### Crystals with the bcc structure: lattice parameter a and Fermi velocity

Here you find 8 crystals with the bcc structure with their lattice parameter a and Fermi velocity, all calculated with r2SCAN+rVV10 using VASP 6.6.1.

\begin{tabular}{lrr}
\hline
crystal & a (Å) & mean Fermi velocity (×10⁵ m/s) \\
\hline
Ni & 2.758 & 3.87 \\
Fe & 2.853 & 4.43 \\
Ir & 3.095 & 5.83 \\
W & 3.153 & 8.62 \\
Al & 3.180 & 16.53 \\
Au & 3.269 & 14.70 \\
In & 3.738 & 15.79 \\
K & 5.300 & 9.15 \\
\hline
\end{tabular}

The largest lattice parameter a in the table belongs to K (5.300 Å), the smallest to Ni (2.758 Å). As a rule, where the Fermi velocity is higher, the lattice parameter a is larger too. Not every pair fits. The lattice parameter a of Al is smaller than that of K (3.180 Å against 5.300 Å), although the Fermi velocity of Al is higher (16.53 ×10⁵ m/s against 9.15 ×10⁵ m/s).